The table lists 7 point defects in crystals that contain tantalum. For each, it gives the density of states near the Fermi level, change in volume per atom, distance to the site's neighbours and substitution energy. All values were calculated with PBEsol in the unnamed code.

| crystal | crystal structure | defect | DOS within 0.4 eV of the Fermi level (states/eV per atom) | change in volume (%) | mean distance to neighbours (Å) | substitution energy (eV) |
|---|---|---|---|---|---|---|
| ScTaC2 | R-3m | N-doped, cell of 28 atoms | 0.2 | -0.443 | 2.25 | -2.338 |
| TaW | P2/m | V-doped, cell of 32 atoms | 0.7 | -0.791 | 2.73 | 0.104 |
| TaPd3 | I4/mmm | Nb-doped, cell of 36 atoms | 0.4 | 0.028 | 2.77 | 0.209 |
| TaNi5 | F-43m | Fe-doped, cell of 24 atoms | 0.9 | 0.480 | 2.73 | 0.574 |
| TaC | rock salt | S-doped, cell of 54 atoms | 0.3 | 1.632 | 2.43 | 1.270 |
| TaAgS3 | Cmcm | Mo-doped, cell of 30 atoms | 0.1 | -0.799 | 2.52 | 1.752 |
| Ta2NbN3 | P-62c | Sb-doped, cell of 36 atoms | 0.1 | 2.282 | 2.32 | 6.642 |

The top value of the distance to the site's neighbours belongs to Nb-doped TaPd3: 2.77 Å. The bottom value belongs to N-doped ScTaC2: 2.25 Å. A higher density of states near the Fermi level mostly goes with a larger distance to the site's neighbours. The link is not strict. N-doped ScTaC2 and Mo-doped TaAgS3 break this trend. N-doped ScTaC2 has the higher density of states near the Fermi level of the two, 0.2 states/eV per atom against 0.1 states/eV per atom. Yet its distance to the site's neighbours is smaller: 2.25 Å against 2.52 Å. Two conventions apply. The defects are neutral. Atoms are exchanged with the pure elements.